This section collects maximum atomic spin moment and maximum gap near the Fermi level for 7 point defects in crystals that contain indium. All values are my own optB88-vdW results from SIESTA 5.4.2. Structural relaxation was done separately, with PBEsol, before these runs.

| crystal | crystal structure | defect | max. spin moment of an atom (μB) | max. gap near the Fermi level (eV) |
|---|---|---|---|---|
| Ga5InN6 | R3 | Ga vacancy (site 2 of 3), cell of 23 atoms | 0.64 | 0.71 |
| ScAlIn2O6 | R3 | In vacancy (site 1 of 2), cell of 39 atoms | 0.52 | 2.30 |
| AlInO3 | R32 | Pb-doped, cell of 40 atoms | 0.21 | 1.23 |
| In2SiGeO7 | Cm | 16.7% Mg | 0.27 | 2.44 |
| AlIn3O6 | R3 | In vacancy (site 2 of 3), cell of 39 atoms | 0.50 | 1.49 |
| Al2In2PN3 | Pm | In vacancy (next to 2 N and 2 P), −2.4% biaxial strain in the (001) plane, cell of 31 atoms | 0.47 | 0.56 |
| ScGa2InO6 | R3 | Cd-doped, cell of 40 atoms | 0.11 | 2.27 |

Of all entries, In2SiGeO7 with 16.7% Mg shows the largest maximum gap near the Fermi level (2.44 eV) and the In vacancy in Al2In2PN3 the smallest (0.56 eV). For these crystals, maximum atomic spin moment and maximum gap near the Fermi level appear unrelated.